The table lists the Young's modulus, transverse speed of sound and density of 7 crystals of two elements, as calculated with PET-OMat-S in UPET. Unlike the other columns, the mean atomic mass follows directly from the formula.

| crystal | structure | Young's modulus (GPa) | transverse speed of sound (km/s) | density (g/cm³) | mean atomic mass (u) |
|---|---|---|---|---|---|
| Li2Zn | P6/mmm | 42.85 | 2.4 | 2.878 | 26.4 |
| Co3O4 | Fd-3m | 202.18 | 3.6 | 5.934 | 34.4 |
| Co3Cu | P-3m1 | 199.70 | 2.9 | 9.025 | 60.1 |
| RuGe | CsCl type | 179.95 | 2.5 | 10.313 | 86.8 |
| Nb2Mo3 | C2/m | 195.20 | 2.8 | 9.428 | 94.7 |
| Cr2Te3 | R-3 | 62.72 | 2.0 | 6.380 | 97.4 |
| TaMo | Cmmm | 174.11 | 2.2 | 13.594 | 138.4 |

For Co3O4 a Young's modulus of 202.18 GPa was obtained, the highest in the set, and for Li2Zn one of 42.85 GPa, the lowest. Where the Young's modulus is higher, the transverse speed of sound is mostly higher too. Against the trend, a higher Young's modulus is found for Cr2Te3 than for Li2Zn (62.72 GPa and 42.85 GPa), whereas the transverse speed of sound of Cr2Te3 is lower: 2.0 km/s, compared with 2.4 km/s.